Calculated density and volume per atom for crystals of three elements

Values of density and volume per atom were calculated for 10 crystals of three elements using PBE in VASP and are tabulated here. Mean atomic masses are taken from the chemical formulas, not from the calculations.

```
crystal,structure,density (g/cm³),volume per atom (Å³),mean atomic mass (u)
Hf2TiB2,P-3m1,9.287,15.2,85.29
PdPtSe2,P4_2/m,9.277,20.6,114.86
LaTlO2,P4/mmm,8.537,18.2,93.82
GaBiSe4,Cmmm,6.111,26.9,99.10
BaIn2As2,P2/m,5.515,31.1,103.36
Zr3MoC,Pm-3m,5.235,24.2,76.33
Zn3BeSe4,Cm,4.896,22.1,65.13
Ca2Sn2N,Pmm2,4.699,23.4,66.32
GaAl3As4,Pmm2,3.968,23.6,56.29
CaMgSc3,cubic perovskite,2.112,31.3,39.85
```

- In general, a higher density goes with a higher mean atomic mass in this table.
- One exception is Hf2TiB2 compared with BaIn2As2. Its density of 9.287 g/cm³ exceeds the 5.515 g/cm³ of BaIn2As2, while its mean atomic mass of 85.29 u is lower than the 103.36 u of BaIn2As2.
- With a volume per atom of 31.1 Å³, the atoms of BaIn2As2 occupy more space than those of Hf2TiB2, which need 15.2 Å³. This outweighs their larger mass and makes BaIn2As2 the less dense crystal.
- Of the crystals in the table, Hf2TiB2 has the highest density, at 9.287 g/cm³, and CaMgSc3 has the lowest density, at 2.112 g/cm³.